# Calculated formation energy, density of states near the Fermi level and volume per atom of crystals of space group I4/mmm that contain carbon

Here we compare 19 crystals of space group I4/mmm that contain carbon in terms of their formation energy, density of states near the Fermi level and volume per atom. The values were computed with PBEsol, using VASP. It should be kept in mind that the mean atomic mass follows from the formula alone and is not a computed result.

| crystal | formation energy (eV/atom) | DOS within 0.2 eV of the Fermi level (states/eV per atom) | mean atomic mass (u) | volume per atom (Å³) |
|---|---|---|---|---|
| Ag2BC2 | 1.21 | 0.35 | 50.1 | 12.2 |
| Li2BC2 | 0.78 | 0.26 | 9.7 | 9.5 |
| Ga2BC2 | 0.70 | 0.15 | 34.9 | 10.8 |
| Pt4BC | 0.45 | 0.31 | 133.9 | 12.7 |
| Zn4CI4 | 0.28 | 0.30 | 86.8 | 21.7 |
| TiRu2CN2 | 0.02 | 1.04 | 48.3 | 9.6 |
| LuAu2B2C | −0.11 | 0.22 | 100.4 | 13.3 |
| Nb2W2C3 | −0.24 | 0.50 | 84.2 | 11.8 |
| TaV4C5 | −0.51 | 0.53 | 44.5 | 9.3 |
| Ta2VC3 | −0.59 | 0.39 | 74.8 | 10.4 |
| Hf2WC3 | −0.64 | 0.34 | 96.1 | 11.4 |
| TaNb2C3 | −0.66 | 0.30 | 67.1 | 11.0 |
| LaPt2B2C | −0.67 | 0.35 | 93.8 | 13.2 |
| Ti2Ta3C5 | −0.80 | 0.30 | 69.9 | 10.6 |
| Hf2Ta3C5 | −0.82 | 0.28 | 96.0 | 11.4 |
| Hf4VC5 | −0.84 | 0.28 | 82.5 | 11.6 |
| Hf4CN2 | −1.46 | 0.46 | 107.7 | 13.2 |
| HfTi2CN2 | −1.58 | 0.37 | 52.4 | 10.4 |
| Hf2TiCN2 | −1.67 | 0.27 | 74.1 | 11.0 |

On the whole, the volume per atom is larger in crystals whose mean atomic mass is higher, although not in every case. A counterexample is provided by Ta2VC3 and Ag2BC2. With a mean atomic mass of 74.8 u, Ta2VC3 lies above Ag2BC2 at 50.1 u, but its volume per atom, at 10.4 Å³, is smaller than the 12.2 Å³ found for Ag2BC2.

For Pt4BC and Zn4CI4, the mean atomic mass values are 133.9 u and 86.8 u, respectively, so Pt4BC has the higher mean atomic mass. Its volume per atom of 12.7 Å³ is nevertheless smaller than the 21.7 Å³ of Zn4CI4, which again goes against the tendency. The volume per atom is largest for Zn4CI4 (21.7 Å³) and smallest for TaV4C5 (9.3 Å³).